## Crystals of space group P-3m1 that contain nitrogen: bulk modulus, lattice parameter a, density and elastic constant C13

This table covers 8 crystals of space group P-3m1 that contain nitrogen. For each crystal it gives the bulk modulus, lattice parameter a, density and elastic constant C13. The values come from calculations with PET-MAD-S 1.6, run in UPET.

| crystal | bulk modulus (GPa) | a (Å) | density (g/cm³) | C13 (GPa) |
|---|---|---|---|---|
| HfMoN2 | 264.8 | 3.020 | 11.335 | 237.73 |
| ZrMoN2 | 261.6 | 3.022 | 7.931 | 222.73 |
| ZrMoCN | 252.6 | 3.105 | 7.531 | 190.02 |
| TiMoN2 | 281.7 | 2.893 | 7.207 | 205.72 |
| Nb4Si2CN | 209.0 | 3.244 | 6.837 | 173.37 |
| YGa2N3 | 209.5 | 3.178 | 6.773 | 94.50 |
| Y2AlN3 | 177.0 | 3.300 | 5.458 | 89.76 |
| Sc2AlN3 | 214.1 | 3.075 | 4.287 | 82.41 |

Among these crystals, the elastic constant C13 is highest for HfMoN2 (237.73 GPa). It is lowest for Sc2AlN3 (82.41 GPa). The table shows a tendency. The density mostly grows with the elastic constant C13. TiMoN2 and ZrMoCN go against this tendency. The elastic constant C13 of TiMoN2 is higher, at 205.72 GPa against 190.02 GPa. Yet its density is lower, at 7.207 g/cm³ against 7.531 g/cm³.